# Band gap, ionisation energy and electron affinity in films that contain antimony, calculated values

The band gap, ionisation energy and electron affinity shown for these 12 films that contain antimony come from WC calculations run in GPAW. Structural relaxation preceded these calculations and used r2SCAN.

| crystal | crystal structure | film | band gap (eV) | ionisation energy (eV) | electron affinity (eV) |
|---|---|---|---|---|---|
| Ge2BiSbTe5(010) | Cm | 9.1 Å | 0.2 | 4.52 | 4.36 |
| Ga5Sb3As2(100) | Imm2 | 6.3 Å | 0.2 | 4.75 | 4.54 |
| Ga3In2Sb5(100) | Imm2 | 6.7 Å | 0.2 | 4.59 | 4.35 |
| GaIn2SbAs2(010) | Imm2 | 19.3 Å | 0.3 | 4.55 | 4.26 |
| GaSb(10-10) | wurtzite | 14.9 Å | 0.4 | 4.46 | 4.05 |
| Al4InSb4P(100) | I-4 | 14.4 Å | 0.5 | 4.81 | 4.29 |
| Al2InSb3(100) | I-4m2 | 11.1 Å | 0.5 | 4.73 | 4.20 |
| AlGaSbAs(11-20) | R3m | 8.3 Å | 0.8 | 4.94 | 4.09 |
| PbSbS2Br(100) | C2/m | 13.7 Å | 1.0 | 5.14 | 4.17 |
| InAlSb2(11-20) | P3m1 | 8.9 Å | 1.0 | 4.94 | 3.90 |
| B3SbAs2(11-20) | P3m1 | 3.5 Å | 1.2 | 5.10 | 3.94 |
| InSb(11-20) | wurtzite | 4.6 Å | 1.4 | 4.92 | 3.48 |

Crystals with a larger band gap tend to have a smaller electron affinity, though not in every case. PbSbS2Br(100) runs against this: its band gap is larger than that of GaSb(10-10) (1.0 eV against 0.4 eV), yet its electron affinity is larger (4.17 eV against 4.05 eV). A mean band gap of 0.4 eV holds for the 5 crystals that contain gallium, and one of 0.8 eV for the others.